I used MACE 0.3.16 with MACE-MPA-0 to calculate the mean nearest-neighbour distance and density of 20 crystals that contain silicon. The table collects the results.

```json
[
  {"crystal": "NaAlSi (P4/nmm)", "mean nearest-neighbour distance (Å)": 2.74, "density (g/cm³)": 2.1},
  {"crystal": "SrSi2 (P4_132)", "mean nearest-neighbour distance (Å)": 2.68, "density (g/cm³)": 3.4},
  {"crystal": "SiO2 (I4_1/amd)", "mean nearest-neighbour distance (Å)": 1.78, "density (g/cm³)": 3.7},
  {"crystal": "Si2GeSn (R3m)", "mean nearest-neighbour distance (Å)": 2.46, "density (g/cm³)": 4.2},
  {"crystal": "MoSi3C4 (Cm)", "mean nearest-neighbour distance (Å)": 1.90, "density (g/cm³)": 4.3},
  {"crystal": "Si3Ge4Sn (I-42m)", "mean nearest-neighbour distance (Å)": 2.45, "density (g/cm³)": 4.4},
  {"crystal": "ZnSiAs2 (R3m)", "mean nearest-neighbour distance (Å)": 2.39, "density (g/cm³)": 4.5},
  {"crystal": "CdCu2SiSeS3 (Cm)", "mean nearest-neighbour distance (Å)": 2.28, "density (g/cm³)": 4.5},
  {"crystal": "TiSiGe (F222)", "mean nearest-neighbour distance (Å)": 2.61, "density (g/cm³)": 5.5},
  {"crystal": "SiSn (C222)", "mean nearest-neighbour distance (Å)": 2.69, "density (g/cm³)": 5.6},
  {"crystal": "VNi3Si4 (Pm)", "mean nearest-neighbour distance (Å)": 2.34, "density (g/cm³)": 5.6},
  {"crystal": "ZrTiSi2Ge2 (C2)", "mean nearest-neighbour distance (Å)": 2.66, "density (g/cm³)": 5.8},
  {"crystal": "CoNi2RuSi4 (Pm)", "mean nearest-neighbour distance (Å)": 2.32, "density (g/cm³)": 6.5},
  {"crystal": "NbMnSi (P-62m)", "mean nearest-neighbour distance (Å)": 2.48, "density (g/cm³)": 6.9},
  {"crystal": "Ti3Co3Si2Pb (P-62m)", "mean nearest-neighbour distance (Å)": 2.39, "density (g/cm³)": 7.3},
  {"crystal": "Hf2SiGeO8 (Cmmm)", "mean nearest-neighbour distance (Å)": 1.88, "density (g/cm³)": 7.6},
  {"crystal": "RuMoSi2Ge2 (Amm2)", "mean nearest-neighbour distance (Å)": 2.58, "density (g/cm³)": 7.9},
  {"crystal": "MoSiSn (P3_212)", "mean nearest-neighbour distance (Å)": 2.71, "density (g/cm³)": 8.3},
  {"crystal": "Pd3PtSi2Ge2 (Amm2)", "mean nearest-neighbour distance (Å)": 2.52, "density (g/cm³)": 9.9},
  {"crystal": "PtSi (I-4m2)", "mean nearest-neighbour distance (Å)": 2.48, "density (g/cm³)": 11.9}
]
```

The density of PtSi, 11.9 g/cm³, is the highest in the table, and that of NaAlSi, 2.1 g/cm³, is the lowest. I see no clear relation between the mean nearest-neighbour distance and the density in this table. In mean nearest-neighbour distance, SrSi2 and MoSiSn are almost equal, at 2.68 Å and 2.71 Å. In density they are not, at 3.4 g/cm³ and 8.3 g/cm³.

Whether all of these crystals can actually be made is not settled by calculations like these, and some exist only on paper.